**Calculated band gap and electron affinity for films with (10-10) faces**

I ran LDA calculations in VASP for 10 films with (10-10) faces, and the table collects the resulting band gap and electron affinity.

| crystal | crystal structure | film | band gap (eV) | electron affinity (eV) |
|---|---|---|---|---|
| K2BrCl(10-10) | R-3m | 5.1 Å | 3.8 | 1.89 |
| SiC(10-10) | wurtzite | 13.3 Å, H-capped | 2.4 | 2.65 |
| GeSn(10-10) | wurtzite | 3.7 Å, H-capped | 1.3 | 3.67 |
| AlAs(10-10) | wurtzite | 6.9 Å | 1.5 | 4.07 |
| GaP(10-10) | wurtzite | 6.6 Å | 1.3 | 4.12 |
| ZnS(10-10) | P6_3mc | 7.5 Å | 1.0 | 4.29 |
| Al2GaInO6(10-10) | P-3m1 | 10.9 Å | 1.7 | 4.47 |
| Al5InSb6(10-10) | P31m | 6.5 Å | 0.5 | 4.74 |
| AlInS3(10-10) | P6_3/mmc | 13.5 Å | 0.8 | 4.96 |
| GaInO3(10-10) | P6_3/mmc | 8.6 Å | 1.3 | 5.16 |

Crystals with a larger electron affinity mostly turn out to have a smaller band gap. The rule does not hold for Al2GaInO6(10-10) compared with GeSn(10-10). Its electron affinity is larger (4.47 eV versus 3.67 eV), but its band gap is larger (1.7 eV versus 1.3 eV).